**Calculated maximum gap near the Fermi level, substitution energy and distance to the site's neighbours of chlorine-doped crystals that contain selenium**

The table below lists the maximum gap near the Fermi level, substitution energy and distance to the site's neighbours of 11 chlorine-doped crystals that contain selenium. All values were calculated with r2SCAN using VASP.

```
crystal    crystal structure                             defect  max. gap near the Fermi level (eV)  substitution energy (eV)  mean distance to neighbours (Å)
Sc2SeO2               I4/mmm         Cl-doped, cell of 25 atoms                               2.248                      -0.1                             3.34
Sb4Te3Se3                  –  Cl-doped, sheet, cell of 20 atoms                               0.359                      -0.1                             3.15
Cd4Te3Se                Pmm2         Cl-doped, cell of 32 atoms                               0.903                       0.7                             2.86
ZrSe2                 Pca2_1         Cl-doped, cell of 24 atoms                               0.849                       0.1                             2.83
Cd2HgSe3               I-4m2         Cl-doped, cell of 30 atoms                               0.389                       0.2                             2.82
Cd4TeSeS2               Pmm2         Cl-doped, cell of 32 atoms                               0.722                       0.5                             2.80
Li2Se           antifluorite         Cl-doped, cell of 48 atoms                               3.286                       1.6                             2.73
Mg4Te3Se               P-4m2         Cl-doped, cell of 32 atoms                               2.523                       1.5                             2.69
Pt3Se4S2                   –  Cl-doped, sheet, cell of 27 atoms                               1.015                       0.5                             2.65
Al4SeC2S                 I-4         Cl-doped, cell of 64 atoms                               1.825                       1.0                             2.57
Zn3SeS2                 P3m1         Cl-doped, cell of 24 atoms                               2.230                       1.6                             2.56
```

In general, a larger distance to the site's neighbours is accompanied by a lower substitution energy, although the relation is not strict. Comparison of Cl-doped Li2Se with Cl-doped Al4SeC2S shows a departure from this pattern. The distance to the site's neighbours of Cl-doped Li2Se is larger (2.73 Å compared with 2.57 Å), whereas its substitution energy is higher (1.6 eV compared with 1.0 eV).